## A table of films that contain sulfur with their ionisation energy, minimum direct gap and electron affinity

Here are 14 films that contain sulfur together with their ionisation energy, minimum direct gap and electron affinity. These values are calculated, not measured: the method is PBE, and the program is GPAW 26.7.0. Before these calculations, the crystal structures had been relaxed with r2SCAN.

\begin{tabular}{lrrrrr}
\hline
crystal & crystal structure & film & ionisation energy (eV) & minimum direct gap (eV) & electron affinity (eV) \\
\hline
SnSeS(110) & Imma & 10.6 Å & 5.80 & 0.621 & 5.18 \\
CdHgS2(100) & Pca2\_1 & 10.8 Å & 5.79 & 1.157 & 4.63 \\
CuInS2(110) & I-42d & 9.7 Å & 5.09 & 0.669 & 4.42 \\
CdHgTeS(11-20) & P3m1 & 8.7 Å & 5.52 & 1.178 & 4.35 \\
MgCdSeS(11-20) & P3m1 & 6.3 Å & 6.19 & 2.433 & 3.76 \\
ZnS(001) & P4\_2/mnm & 15.2 Å & 6.04 & 2.399 & 3.64 \\
PbS(11-20) & P6\_3mc & 8.2 Å & 4.60 & 1.421 & 3.48 \\
Zn2BeSeS2(010) & Imm2 & 16.7 Å & 5.83 & 2.645 & 3.19 \\
MgPbS2(010) & Pmmn & 11.4 Å & 4.66 & 1.984 & 3.07 \\
Pb2SeS(11-20) & R-3m & 4.3 Å & 4.57 & 1.767 & 2.95 \\
NaYS2(11-20) & R-3m & 5.9 Å & 4.52 & 1.666 & 2.86 \\
MgS(001) & rock salt & 12.9 Å & 5.49 & 3.166 & 2.72 \\
BaS(11-20) & NiAs type & 8.7 Å & 4.10 & 2.120 & 1.98 \\
K2S(111) & antifluorite & 8.5 Å & 3.07 & 1.939 & 1.20 \\
\hline
\end{tabular}

As a rule, ionisation energy and electron affinity move together in this table. A higher ionisation energy tends to come with a larger electron affinity, though not in every case. A departure from this is found for Zn2BeSeS2(010) and CuInS2(110). Although the ionisation energy of Zn2BeSeS2(010) is higher (5.83 eV versus 5.09 eV), its electron affinity is smaller (3.19 eV versus 4.42 eV).

SnSeS(110) and Zn2BeSeS2(010) are close in ionisation energy (5.80 eV and 5.83 eV) and still differ clearly in electron affinity (5.18 eV and 3.19 eV). The 3 crystals that contain cadmium have a mean ionisation energy of 5.83 eV. For the others, the mean is 4.89 eV. Reading down the ionisation energy column, MgCdSeS(11-20) has the highest value at 6.19 eV, and K2S(111) has the lowest at 3.07 eV.